For 8 crystals of space group R-3c that contain oxygen, the band gaps given here were calculated with HSE06, using the unnamed plane-wave code. The structural parameters on which these values rest were obtained in an earlier relaxation with PBEsol. The mean atomic mass is included for reference. It is derived from the composition, not calculated.

| crystal | band gap (eV) | mean atomic mass (u) |
|---|---|---|
| Al2O3 | 7.987 | 20 |
| FeCO3 | 0.000 | 23 |
| V2O3 | 0.000 | 30 |
| Co2O3 | 3.674 | 33 |
| Ga2O3 | 4.535 | 37 |
| In2O3 | 2.732 | 56 |
| TaAgO3 | 3.257 | 67 |
| Gd2O3 | 5.372 | 72 |

The band gap decreases monotonically through the series Al2O3 7.987 eV, Ga2O3 4.535 eV, In2O3 2.732 eV, in which one element descends its group. For this set of crystals, knowing the band gap gives little indication of the mean atomic mass.